### Calculated defect formation energy, outward shift of the neighbours and maximum shift of a host atom for zinc vacancies

The table below lists the defect formation energy, outward shift of the neighbours and maximum shift of a host atom of 12 zinc vacancies, all calculated with PBEsol in the unnamed code.

| crystal | crystal structure | defect | defect formation energy (eV) | mean outward shift of neighbours (Å) | max. shift of a host atom (Å) |
|---|---|---|---|---|---|
| ZnGeSb2 | I-42d | Zn vacancy, cell of 31 atoms | 1.055 | -0.34 | 0.4 |
| MgZn6Te2Se5 | R3m | Zn vacancy (site 2 of 6), cell of 41 atoms | 1.576 | -0.28 | 0.3 |
| Zn5Te2Se2S | R3m | Zn vacancy (next to 4 Te), cell of 29 atoms | 1.575 | -0.27 | 0.3 |
| ThZn4 | I4/mmm | Zn vacancy (5-fold site), −1.5% biaxial strain in the (001) plane, cell of 24 atoms | 1.075 | -0.25 | 0.4 |
| ZnCdTe2 | Cm | Zn vacancy (site 1 of 2), cell of 31 atoms | 2.273 | -0.19 | 0.2 |
| MgZn6Te7 | R3m | Zn vacancy (site 5 of 6), cell of 41 atoms | 2.250 | -0.19 | 0.2 |
| Zn2CdSe3 | P6_3mc | Zn vacancy (site 2 of 2), cell of 47 atoms | 3.129 | -0.09 | 0.2 |
| TiZnTe4 | P2/m | Zn vacancy, cell of 23 atoms | 0.848 | -0.09 | 0.2 |
| Zn2NiCu | Pmmm | Zn vacancy, cell of 31 atoms | 1.588 | -0.04 | 0.2 |
| BaMg2Zn2Si3 | P-4m2 | Zn vacancy, cell of 31 atoms | 1.115 | 0.07 | 0.2 |
| MgZnO2 | P3m1 | Zn vacancy (site 3 of 3), cell of 47 atoms | 4.827 | 0.10 | 0.1 |
| MgZn3F8 | Immm | Zn vacancy (site 1 of 2), cell of 35 atoms | 7.950 | 0.14 | 0.2 |

There is a general tendency in the table for a larger outward shift of the neighbours to go along with a smaller maximum shift of a host atom. One exception is the Zn vacancy in ThZn4. Its outward shift of the neighbours of -0.25 Å is larger than the -0.28 Å of the Zn vacancy in MgZn6Te2Se5, but its maximum shift of a host atom, at 0.4 Å, is larger than that of the Zn vacancy in MgZn6Te2Se5, at 0.3 Å.

No crystal here exceeds the Zn vacancy in MgZn3F8 in outward shift of the neighbours, which reaches 0.14 Å, and none falls below the Zn vacancy in ZnGeSb2, at -0.34 Å. On average, the outward shift of the neighbours is -0.03 Å for the 5 crystals that contain magnesium and -0.18 Å for the remaining ones. All defects are treated as neutral, with energies given for atoms exchanged with the pure elements.